Here are 9 crystals of two elements, with their refractive indices as calculated with HLE16 using VASP. Structural relaxation was done beforehand, with r2SCAN. The column for mean atomic mass is the exception here: it is read off the formula, not computed.

```
crystal,structure,mean atomic mass (u),long-wavelength refractive index
ZnSe,zinc blende,72,2.26
BeTe,zinc blende,68,2.50
CdP2,Pna2_1,58,2.67
GaP,zinc blende,50,2.88
BeSe,zinc blende,44,2.25
Ga2O3,R-3c,37,1.91
Ca3N2,R-3c,30,2.32
MgS,NiAs type,28,2.13
BeO,zinc blende,13,1.68
```

Where the mean atomic mass is higher, the refractive index is mostly higher too. Not every pair fits. With a mean atomic mass of 72 u, ZnSe is ahead of GaP at 50 u, but its refractive index of 2.26 is lower than the 2.88 of GaP. A further case is BeSe set beside Ca3N2. Here the higher mean atomic mass belongs to BeSe, 44 u against 30 u, yet BeSe comes out with a refractive index of 2.25, which is lower than the 2.32 of Ca3N2. Looking at refractive index alone, GaP leads with 2.88, and BeO trails with 1.68.